The following table reports calculated volume per atom and density for 14 crystals that contain arsenic, obtained with PBEsol in VASP.

| crystal | volume per atom (Å³) | density (g/cm³) |
|---|---|---|
| Mn2Zn2SbAs (P4mm) | 15.497 | 7.810 |
| AlGa7As6N2 (R3) | 17.890 | 5.758 |
| As2O3 (P4_2/mcm) | 12.501 | 5.256 |
| CdGeAs4C2 (P-6m2) | 16.443 | 6.422 |
| SmMn2AlAs (I4mm) | 16.936 | 7.101 |
| GaB5As3P3 (P3m1) | 13.754 | 4.441 |
| LiFeAs (P4/nmm) | 14.075 | 5.416 |
| Na4AsF (R-3m) | 20.273 | 2.538 |
| NaCd4As3 (R-3m) | 23.867 | 6.065 |
| Al5AsP2N2 (I-4m2) | 16.110 | 3.090 |
| In2CuAsTe2 (I-4m2) | 29.186 | 5.910 |
| Cu2AgAsS4 (I-4) | 19.081 | 4.766 |
| AlGaIn3As2P3 (Pm) | 24.273 | 4.679 |
| SrMnAgAs2 (I-4m2) | 20.913 | 6.356 |

Of all entries, the volume per atom is largest for In2CuAsTe2, at 29.186 Å³, and smallest for As2O3, at 12.501 Å³. Within this set, the density and the volume per atom show no clear relation to each other. Density is obtained as the mean atomic mass over the volume per atom, and when these are expressed in u and Å³, a factor of 1.6605 converts the ratio to g/cm³. The calculations leave open whether all of the crystals considered can be made, as some of them exist only on paper.